We calculated the volume per atom and density for 15 crystals of space group Cmc2_1 and collected the results in the table below. The method was PET-OMat-S, and the program was UPET 0.3.1. Note for beginners: the mean atomic mass was obtained from the chemical formula alone, not from the calculations.

| crystal | mean atomic mass (u) | volume per atom (Å³) | density (g/cm³) |
|---|---|---|---|
| PdPt2Te3 | 147 | 22.296 | 10.916 |
| WP2 | 82 | 14.895 | 9.134 |
| Pd4Si3Ge | 73 | 15.467 | 7.818 |
| HfGeTe4 | 127 | 30.985 | 6.802 |
| Ga3AsN2 | 52 | 14.932 | 5.785 |
| Ag2GeTe3 | 112 | 32.291 | 5.752 |
| La2Ti2O7 | 44 | 13.030 | 5.625 |
| ScIn2N3 | 53 | 15.590 | 5.620 |
| Ga2InAs3 | 80 | 25.694 | 5.160 |
| Cu2GeSe2S | 65 | 21.039 | 5.127 |
| MgCd2Se3 | 81 | 28.875 | 4.659 |
| Ga3P2N | 48 | 17.295 | 4.562 |
| Ti3N2O3 | 27 | 11.740 | 3.883 |
| B3P2N | 18 | 9.570 | 3.134 |
| Al3P2N | 26 | 16.619 | 2.613 |

Of all the crystals, PdPt2Te3 had the highest density (10.916 g/cm³), while Al3P2N had the lowest (2.613 g/cm³). When we sorted the crystals by mean atomic mass, the density mostly rose along with it: where the mean atomic mass was higher, the density was usually higher too. The trend did not hold for every pair. MgCd2Se3 had the higher mean atomic mass (81 u against 52 u), yet its density (4.659 g/cm³) was lower than that of Ga3AsN2 (5.785 g/cm³). We found that MgCd2Se3 had both the heavier atoms and the lower density. The extra room its atoms took up accounted for this: the volume per atom was 28.875 Å³, compared with 14.932 Å³ for Ga3AsN2. Dividing mean atomic mass by volume per atom gives density, so the volume difference decided the result. The 3 crystals that contain tellurium had a mean density of 7.823 g/cm³. For the other crystals the mean was 5.260 g/cm³.